## Films that contain silicon and their computed band gap and electron affinity

For 9 films that contain silicon I ran LDA calculations in GPAW. The table shows the resulting band gap and electron affinity.

| crystal | crystal structure | film | band gap (eV) | electron affinity (eV) |
|---|---|---|---|---|
| SiGe3(10-10) | P6_3mc | 6.8 Å, H-capped | 0.986 | 3.68 |
| SiSe2O6(010) | P2_1/c | 6.5 Å | 2.457 | 4.84 |
| SiC(110) | zinc blende | 7.7 Å, H-capped | 1.964 | 3.31 |
| Si4SO7(110) | – | 12 Å, S at the surface | 2.966 | 4.26 |
| Si6AsN5O3(110) | – | 14 Å, As at the surface | 0.867 | 4.81 |
| Si2GeSn(100) | Pmma | 4.0 Å, H-capped | 1.112 | 3.69 |
| Si6SbN5O3(110) | – | 14 Å, Sb at the surface | 0.656 | 4.51 |
| NaAlSi(100) | P4/nmm | 4.1 Å | 0.318 | 3.08 |
| Si3Ge(11-20) | P3m1 | 3.8 Å, H-capped | 2.797 | 2.92 |

As far as I can tell, the band gap doesn't follow the electron affinity here, in either direction. SiSe2O6(010) has the largest electron affinity in the table at 4.84 eV, and Si3Ge(11-20) has the smallest electron affinity at 2.92 eV.